This table collects calculated density of states near the Fermi level and change in volume per atom for 14 point defects in crystals that contain antimony, obtained with HSE06 in the unnamed plane-wave code.

\begin{tabular}{lrrrr}
\hline
crystal & crystal structure & defect & DOS within 0.4 eV of the Fermi level (states/eV per atom) & change in volume (\%) \\
\hline
Sb & R-3m & 6.25\% Au & 0.326 & -5.3 \\
La2SbTe3 & P4/nmm & 16.7\% P & 0.141 & -4.0 \\
InSb & Cmcm & Ti-doped, cell of 24 atoms & 0.329 & -3.0 \\
AuSnSb & P2\_13 & Ge-doped, cell of 24 atoms & 0.328 & -1.1 \\
CuSn2Sb3 & Cc & Ge-doped, cell of 36 atoms & 0.056 & -1.1 \\
ScPd6Sb & P4/mmm & Ga-doped, cell of 32 atoms & 0.260 & -1.0 \\
In7Sb2As5 & C2/m & Se-doped, cell of 28 atoms & 0.390 & -1.0 \\
Ti2CuSb3 & P-4m2 & Ge-doped, cell of 24 atoms & 0.455 & -0.9 \\
ZrHfSbAs & P6\_3mc & Ta-doped, cell of 32 atoms & 0.231 & -0.8 \\
MnRu2Sb & Heusler & Fe-doped, cell of 32 atoms & 0.306 & -0.3 \\
BaZnPdSb2 & P4/nmm & Bi-doped, cell of 30 atoms & 0.223 & 0.6 \\
Cu3SbS4 & I-42m & Bi-doped, cell of 32 atoms & 0.088 & 0.9 \\
Ti2SbP & P6\_3/mmc & 25\% Cd & 0.402 & 0.9 \\
Cu3SbSe4 & I-42m & 16.7\% Pb & 0.244 & 9.8 \\
\hline
\end{tabular}

Among these crystals, the change in volume per atom is largest for Cu3SbSe4 with 16.7% Pb (9.8 %) and smallest for Sb with 6.25% Au (-5.3 %). The change in volume per atom does not follow the density of states near the Fermi level in any clear way for these crystals.